# Calculated volume per atom and product of resistivity and mean free path for crystals of space group Immm

I calculated the volume per atom and product of resistivity and mean free path of 6 crystals of space group Immm with PBE. The program used was VASP 6.6.1. The results are collected in the table.

```
crystal  volume per atom (Å³)  resistivity × mean free path (×10⁻¹⁶ Ω m²)
Nb3CN2                   11.0                                         7.3
AlRu3                    13.8                                         7.8
RhRu2                    13.9                                         4.8
TiAl2                    16.4                                         8.9
La2YS3                   23.9                                        11.4
Y3Sb2As                  28.1                                        56.3
```

Crystals with a larger volume per atom tend to have a larger product of resistivity and mean free path as well. This is a general trend and not a strict rule. Comparing RhRu2 and Nb3CN2 shows an exception. The volume per atom is larger for RhRu2 (13.9 Å³) than for Nb3CN2 (11.0 Å³). The product of resistivity and mean free path, however, is smaller for RhRu2 (4.8 ×10⁻¹⁶ Ω m²) than for Nb3CN2 (7.3 ×10⁻¹⁶ Ω m²).